The table below lists the volume per atom and density of 11 crystals that contain zirconium, calculated with PBE in VASP 6.6.1. The mean atomic mass is not a result of the calculations. It follows directly from the formula.

```
crystal,structure,mean atomic mass (u),volume per atom (Å³),density (g/cm³)
ZrHf2Ge2,P6_3/mmc,119,22.7,8.68
Zr6BiC2,P4/mmm,87,21.2,6.80
Zr3Ti,Cu3Au type,80,21.8,6.13
Zr4B,Pm-3m,75,20.8,6.01
ZrHfS3,R3m,73,27.1,4.49
CaZrGe,P4/mmm,68,35.7,3.16
Zr3S2,P-6m2,68,19.8,5.66
ZrWS4,P4/mmm,67,18.9,5.89
La2ZrO4,P-3m1,62,18.2,5.64
Ca2Zr2N,I4/mmm,55,30.1,3.06
Mg5ZrN2,P6/mmm,30,19.5,2.57
```

The density and the mean atomic mass broadly follow each other in this table: where one is higher, the other is mostly higher. Compare ZrWS4 and ZrHfS3: ZrWS4 has a higher density, 5.89 g/cm³ against 4.49 g/cm³, and still its mean atomic mass of 67 u is lower than the 73 u of ZrHfS3.

ZrHfS3 ends up less dense than ZrWS4 despite its heavier atoms. Each atom of ZrHfS3 occupies 27.1 Å³, against 18.9 Å³ for ZrWS4, and because density is mean atomic mass over volume per atom, that difference in volume decides the comparison. La2ZrO4 and CaZrGe are another exception. La2ZrO4 has the higher density (5.64 g/cm³ against 3.16 g/cm³), yet its mean atomic mass is lower than that of CaZrGe (62 u against 68 u). Although the atoms of CaZrGe are heavier than those of La2ZrO4, each one occupies 35.7 Å³ compared with 18.2 Å³. Since density is mean atomic mass over volume per atom, this larger volume is what makes CaZrGe the less dense crystal. The density ranges from 2.57 g/cm³ for Mg5ZrN2 to 8.68 g/cm³ for ZrHf2Ge2.